Table of bulk modulus, Young's modulus and volume per atom for crystals of space group P2_1

The following 12 crystals of space group P2_1 are shown with bulk modulus, Young's modulus and volume per atom. The calculations used SevenNet-0 and were run in SevenNet. The mean atomic mass was not calculated with the other values. It is taken from the formula.

```
crystal    bulk modulus (GPa)  Young's modulus (GPa)  mean atomic mass (u)  volume per atom (Å³)
TiSiO4                   13.9                  43.60                  23.3                  18.7
TiGeN2O                  80.1                  92.97                  32.9                  15.7
InNiCuSb                 88.7                  43.34                  89.7                  17.8
MnAlFeSb                101.1                  99.16                  64.9                  14.7
La2YAlO6                103.9                 123.88                  49.0                  15.2
Cu5Au5Sn2               111.2                  27.94                 128.3                  16.4
GaFe2Sb                 124.9                  77.77                  75.8                  14.5
Mn2SiGe                 126.9                 137.86                  52.6                  12.4
NiRuGe2                 132.9                  40.24                  76.3                  14.0
Fe2SiGe                 137.5                 130.87                  53.1                  11.8
Mg2SiSnN4               140.7                 183.40                  31.4                  12.5
Co2SiGe                 175.5                 177.25                  54.6                  11.7
```

Crystals with a larger volume per atom mostly have a lower bulk modulus. This does not hold for Cu5Au5Sn2 and MnAlFeSb. Cu5Au5Sn2 has the larger volume per atom of the two, 16.4 Å³ against 14.7 Å³. Its bulk modulus of 111.2 GPa is higher than the 101.1 GPa of MnAlFeSb. The bulk modulus ranges from 13.9 GPa for TiSiO4 to 175.5 GPa for Co2SiGe.